Calculations with PBEsol in SIESTA gave the density, formation energy and mean nearest-neighbour distance listed here for 14 crystals that contain calcium. The mean atomic mass came from the formula, not from the calculations.

```
crystal              mean atomic mass (u)  density (g/cm³)  formation energy (eV/atom)  mean nearest-neighbour distance (Å)
CaZnF4 (Cmmm)                          30              3.7                       -3.22                               2.0681
CaMoO3 (Cmcm)                          37              5.5                       -2.50                               2.0819
BaCaTi2O6 (P4/mmm)                     37              5.1                       -3.36                               2.0993
SrCaZr2O6 (Pmm2)                       41              4.8                       -3.50                               2.1276
CaMgCuS3 (P-62c)                       37              3.0                       -1.10                               2.3831
Sr2Ca4GeSnO2 (Cmmm)                    56              4.1                       -1.71                               2.6059
Sr3CaSi8 (R32)                         44              3.2                       -0.45                               2.6427
CaCuSi (P-62m)                         44              4.1                       -0.32                               2.6920
SrCaPd8Sn4 (I422)                     104              8.8                       -0.67                               2.7466
CaBr2 (rutile)                         67              3.4                       -2.30                               2.8712
CaMg2 (I4/mmm)                         30              1.8                       -0.07                               3.1839
Ca3Cd2Hg (P-3m1)                       91              6.0                       -0.46                               3.1852
SrCaBi (Imm2)                         112              5.3                       -0.85                               3.3091
Ca3Li (Cu3Au type)                     32              1.5                        0.05                               3.7031
```

The smallest mean nearest-neighbour distance in the table belonged to CaZnF4 (2.0681 Å), the largest to Ca3Li (3.7031 Å). Where the mean nearest-neighbour distance was larger, the formation energy was usually higher too. This did not hold for SrCaBi and CaCuSi. SrCaBi had a larger mean nearest-neighbour distance (3.3091 Å, against 2.6920 Å for CaCuSi), and yet its formation energy was lower: -0.85 eV/atom against -0.32 eV/atom.

Whether all of these crystals can be made was not settled by the calculations, and some are known only on paper.